This table reports calculated mean nearest-neighbour distance and density of states near the Fermi level for 11 crystals of space group F-43m. The calculations used r2SCAN in the unnamed plane-wave code. The mean atomic mass is not a result of the calculations but follows directly from the chemical formula.

```
crystal     mean nearest-neighbour distance (Å)  DOS within 0.2 eV of the Fermi level (states/eV per atom)  mean atomic mass (u)
TaAlWMo                                   2.750                                                      1.010                   122
Fe2CoPb                                   2.643                                                      0.833                    94
Fe2CoSn                                   2.586                                                      0.819                    72
Fe2CoGe                                   2.465                                                      0.673                    61
TiAlNiCu                                  2.559                                                      0.479                    49
NiCu2Ag                                   2.543                                                      0.427                    73
MnCoAuGe                                  2.689                                                      0.355                    96
Li2GaPt                                   2.605                                                      0.322                    70
InAgAu2                                   2.880                                                      0.262                   154
InCu4Sn                                   2.658                                                      0.230                    81
BaSrHfNbO6                                2.209                                                      0.225                    59
```

Crystals with a larger mean nearest-neighbour distance tend to have a higher mean atomic mass. TiAlNiCu and Fe2CoGe depart from this tendency. TiAlNiCu has the larger mean nearest-neighbour distance (2.559 Å against 2.465 Å), yet its mean atomic mass (49 u) is lower than that of Fe2CoGe (61 u). For Fe2CoGe 2.465 Å, Fe2CoSn 2.586 Å, Fe2CoPb 2.643 Å, which differ only in one element taken down a group, the mean nearest-neighbour distance grows steadily. InAgAu2 has the largest mean nearest-neighbour distance in the table (2.880 Å), and BaSrHfNbO6 the smallest mean nearest-neighbour distance (2.209 Å).